### Point defects in crystals that contain tin: distance to the site's neighbours, change in volume per atom and maximum gap near the Fermi level

The calculations used PBE+D3(BJ) as implemented in VASP. They were carried out for 12 point defects in crystals that contain tin. The table gives the resulting distance to the site's neighbours, change in volume per atom and maximum gap near the Fermi level.

```
crystal     crystal structure                                              defect  mean distance to neighbours (Å)  change in volume (%)  max. gap near the Fermi level (eV)
Sn5Se9S                  P3m1                          Cl-doped, cell of 45 atoms                            2.814                  0.36                                0.28
PtSn2Se5S                  Cm                                            6.67% As                            2.650                 -2.35                                0.28
TiSn2Se2S4                 Cm                                            16.7% Cl                            2.697                  0.54                                0.25
PtSnS4                   P2/m                          Ga-doped, cell of 24 atoms                            2.484                 -1.11                                0.71
SnS2                CdI2 type  16.7% Ga, +1.6% biaxial strain in the (0001) plane                            2.506                 -5.73                                0.67
PtSn2Se4S2                 Cm                          Cl-doped, cell of 27 atoms                            2.675                 -0.11                                0.29
ZrSnSe3S                 P3m1                          Br-doped, cell of 24 atoms                            2.820                  0.89                                0.28
Sn3Se4S2                 P3m1                          Br-doped, cell of 36 atoms                            2.892                  0.36                                0.37
SnSeS                      Cm                                            8.33% Bi                            2.800                  0.15                                0.50
ZnSnSe2                   R3m                                              25% Al                            2.387                 -0.63                                0.51
HfSnS4                  P-3m1                          Ti-doped, cell of 24 atoms                            2.463                 -1.86                                0.58
TiSnS4                  P-3m1                          Cl-doped, cell of 24 atoms                            2.579                  0.52                                0.46
```

The table shows a tendency. A larger distance to the site's neighbours usually comes with a smaller maximum gap near the Fermi level. An exception appears with Br-doped Sn3Se4S2 and TiSn2Se2S4 with 16.7% Cl. With 2.892 Å, Br-doped Sn3Se4S2 has the larger distance to the site's neighbours, while TiSn2Se2S4 with 16.7% Cl has 2.697 Å. The maximum gap near the Fermi level of Br-doped Sn3Se4S2, 0.37 eV, is larger than the 0.25 eV of TiSn2Se2S4 with 16.7% Cl. The 8 crystals that contain selenium have a mean maximum gap near the Fermi level of 0.35 eV. The others have a mean of 0.60 eV.